Here we have 6 crystals of space group P4_12_12, and for each one the effective electron mass and lattice parameter c were calculated with HSE06, using VASP.

| crystal | electron mass (mₑ) | c (Å) |
|---|---|---|
| GeTe2 | 0.5 | 9.4827 |
| GeSe2 | 0.6 | 8.7046 |
| GeS2 | 0.7 | 8.2773 |
| TeO2 | 0.9 | 7.6796 |
| GeO2 | 0.5 | 7.2211 |
| SiO2 | 0.6 | 7.0856 |

- If you run down the column, GeTe2 has the largest lattice parameter c at 9.4827 Å, and SiO2 has the smallest at 7.0856 Å.
- Sorting by effective electron mass leaves the lattice parameters c scattered, so for this set there is no clear link between them.
- Averaged over the 3 crystals that contain oxygen, the lattice parameter c is 7.3288 Å. For the remaining ones it is 8.8215 Å.